**Calculated density of states near the Fermi level, volume per atom and density for crystals of space group Cmmm**

The density of states near the Fermi level, volume per atom and density of 16 crystals of space group Cmmm were calculated with r2SCAN, using the unnamed code, and are collected in the table. Unlike the other quantities, the mean atomic mass is obtained from the formula rather than from the calculations.

<table>
<tr><th>crystal</th><th>DOS within 0.2 eV of the Fermi level (states/eV per atom)</th><th>volume per atom (Å³)</th><th>density (g/cm³)</th><th>mean atomic mass (u)</th></tr>
<tr><td>AgAu3</td><td>0.281</td><td>17.45</td><td>16.63</td><td>174.69</td></tr>
<tr><td>PdPt3</td><td>1.771</td><td>15.16</td><td>18.94</td><td>172.91</td></tr>
<tr><td>AgRe2</td><td>0.828</td><td>15.20</td><td>17.49</td><td>160.10</td></tr>
<tr><td>AgW2</td><td>0.433</td><td>16.10</td><td>16.35</td><td>158.52</td></tr>
<tr><td>Al2CdBi2</td><td>0.471</td><td>26.87</td><td>7.22</td><td>116.87</td></tr>
<tr><td>NbMo3</td><td>0.470</td><td>16.16</td><td>9.78</td><td>95.19</td></tr>
<tr><td>ZrTa3C4</td><td>0.283</td><td>11.52</td><td>12.29</td><td>85.26</td></tr>
<tr><td>ZrHf3C4</td><td>0.122</td><td>12.64</td><td>11.08</td><td>84.34</td></tr>
<tr><td>WMoSi2Ge2</td><td>0.097</td><td>14.23</td><td>9.36</td><td>80.20</td></tr>
<tr><td>HfTi2N</td><td>0.408</td><td>14.82</td><td>8.07</td><td>72.06</td></tr>
<tr><td>NiCu3</td><td>0.516</td><td>11.12</td><td>9.31</td><td>62.33</td></tr>
<tr><td>Ti2TaNbN4</td><td>0.417</td><td>10.14</td><td>8.71</td><td>53.20</td></tr>
<tr><td>Y3ZrN4</td><td>0.142</td><td>13.83</td><td>6.21</td><td>51.75</td></tr>
<tr><td>TiIrO4</td><td>0.371</td><td>10.60</td><td>7.94</td><td>50.68</td></tr>
<tr><td>Zr3VC4</td><td>0.330</td><td>12.01</td><td>6.44</td><td>46.58</td></tr>
<tr><td>NbSiO4</td><td>0.189</td><td>9.65</td><td>5.30</td><td>30.83</td></tr>
</table>

Crystals with a larger volume per atom tend to have a higher mean atomic mass. Al2CdBi2 and PdPt3 run counter to this trend. The volume per atom is 26.87 Å³ for Al2CdBi2 and 15.16 Å³ for PdPt3, whereas the mean atomic mass is 116.87 u and 172.91 u, so that the mean atomic mass of Al2CdBi2 is lower despite its larger volume per atom. AgW2 (16.10 Å³) and NbMo3 (16.16 Å³) are nearly matched in volume per atom. Their mean atomic mass, by contrast, is 158.52 u and 95.19 u, respectively. The volume per atom ranges from 9.65 Å³ for NbSiO4 to 26.87 Å³ for Al2CdBi2.